**Results for crystals that contain indium: effective hole mass and formation energy**

This step of the workflow collects the effective hole mass and formation energy of 16 crystals that contain indium, each calculated with r2SCAN using VASP. These results do not tell whether every crystal listed can actually be made. Some are known only from calculations.

| crystal | structure | hole mass (mₑ) | formation energy (eV/atom) |
|---|---|---|---|
| InBAsP | Pmn2_1 | 0.203 | -0.0873 |
| Al2GaInSb4 | P-42m | 0.134 | -0.2348 |
| Al4InSb5 | Cm | 0.200 | -0.2515 |
| Al2In4Sb3As3 | C2 | 0.101 | -0.3391 |
| GaInN2 | Pmc2_1 | 0.259 | -0.3715 |
| GaInP2 | R3m | 0.203 | -0.4047 |
| ScIn5N6 | P-4m2 | 0.527 | -0.4059 |
| AlGa4In3As8 | Pm | 0.094 | -0.4185 |
| AlIn4P5 | R3m | 0.223 | -0.4239 |
| AlInCdTe2S2 | C2 | 0.399 | -0.7393 |
| In4Br3Cl | Cm | 0.371 | -0.8797 |
| Sc2Al2Ga2InN7 | Imm2 | 0.520 | -0.9738 |
| YScIn2N4 | Pm | 0.646 | -1.0067 |
| MgAl3InCdS8 | R3m | 1.272 | -1.1685 |
| YSc2AlInN5 | C2/m | 0.734 | -1.4630 |
| Sc5InN6 | P2/m | 0.473 | -1.8189 |

Across most of the table, the crystals with a larger effective hole mass are the ones with a lower formation energy. One exception is InBAsP compared with AlGa4In3As8: its effective hole mass is larger, 0.203 mₑ against 0.094 mₑ, but its formation energy of -0.0873 eV/atom is higher than the -0.4185 eV/atom of AlGa4In3As8. The comparison of ScIn5N6 with In4Br3Cl gives a further exception. Although ScIn5N6 reaches a larger effective hole mass of 0.527 mₑ, compared with 0.371 mₑ for In4Br3Cl, its formation energy (-0.4059 eV/atom) is higher than that of In4Br3Cl (-0.8797 eV/atom). The 5 crystals that contain scandium have a mean formation energy of -1.1337 eV/atom, against -0.4835 eV/atom for the rest. Of the crystals in the table, InBAsP has the highest formation energy, at -0.0873 eV/atom, and Sc5InN6 has the lowest, at -1.8189 eV/atom.